### Band gap, mean nearest-neighbour distance, effective hole mass and effective electron mass in a set of crystals that contain chlorine

For 10 crystals that contain chlorine, the band gap, mean nearest-neighbour distance, effective hole mass and effective electron mass were calculated with optB88-vdW using CP2K. The results are collected in the following table.

| crystal | structure | band gap (eV) | mean nearest-neighbour distance (Å) | hole mass (mₑ) | electron mass (mₑ) |
|---|---|---|---|---|---|
| Ti3Br4Cl2F6 | C2/m | 0.568 | 2.1133 | 1.42 | 1.47 |
| CsSnI2Cl | P4/mmm | 0.599 | 3.2241 | 0.07 | 0.12 |
| NbSbCl8 | Cmmm | 1.028 | 2.4137 | 1.05 | 0.84 |
| CsGeCl3 | cubic perovskite | 1.089 | 2.8724 | 0.11 | 0.19 |
| AlInAsCl | R3m | 1.181 | 2.6226 | 0.83 | 0.51 |
| TaSbCl8 | Cmmm | 1.268 | 2.3983 | 1.12 | 0.57 |
| Sr2PCl | R-3m | 1.475 | 3.0530 | 0.71 | 0.30 |
| CsCdCl3 | cubic perovskite | 1.680 | 2.8676 | 0.62 | 0.24 |
| Cd3Cl4F2 | I4/mmm | 2.470 | 2.3687 | 0.86 | 0.33 |
| AlCl3 | C2/m | 4.994 | 2.3383 | 1.51 | 1.16 |

Crystals with a larger mean nearest-neighbour distance tend to have a smaller effective hole mass, although the relation is not strict. A counterexample is provided by NbSbCl8 and Cd3Cl4F2. The former has the larger mean nearest-neighbour distance, 2.4137 Å as opposed to 2.3687 Å, but the larger effective hole mass, 1.05 mₑ as opposed to 0.86 mₑ.

The largest mean nearest-neighbour distance in the table belongs to CsSnI2Cl (3.2241 Å), whereas the smallest mean nearest-neighbour distance is found for Ti3Br4Cl2F6 (2.1133 Å). A similar mean nearest-neighbour distance does not imply a similar effective hole mass. For Cd3Cl4F2 and AlCl3, the mean nearest-neighbour distance is 2.3687 Å and 2.3383 Å, respectively, while the effective hole mass is 0.86 mₑ and 1.51 mₑ.